Using LAK within VASP, we calculated the transverse speeds of sound of 6 crystals that contain bromine. The results are collected in the table. The mean atomic mass listed in the table is derived from the composition rather than from the calculations.

| crystal | structure | mean atomic mass (u) | transverse speed of sound (km/s) |
|---|---|---|---|
| Na2BrCl | P4/mmm | 40 | 3.52 |
| LiBr | rock salt | 43 | 2.27 |
| Li4IBr3 | Pm-3m | 49 | 2.09 |
| NaBr | rock salt | 51 | 2.61 |
| Li2IBr | P4/mmm | 55 | 1.96 |
| Li4I3Br | Pm-3m | 61 | 1.85 |

Of all entries, Na2BrCl shows the highest transverse speed of sound, 3.52 km/s, whereas the transverse speed of sound of Li4I3Br, 1.85 km/s, is the lowest. The transverse speed of sound generally runs counter to the mean atomic mass, being lower in crystals whose mean atomic mass is higher. A counterexample is given by NaBr and LiBr. With a mean atomic mass of 51 u, NaBr exceeds LiBr (43 u) in this respect, but its transverse speed of sound, 2.61 km/s, is higher than the 2.27 km/s found for LiBr. Averaged over the 3 crystals that contain iodine, the transverse speed of sound is 1.97 km/s. The other crystals average 2.80 km/s.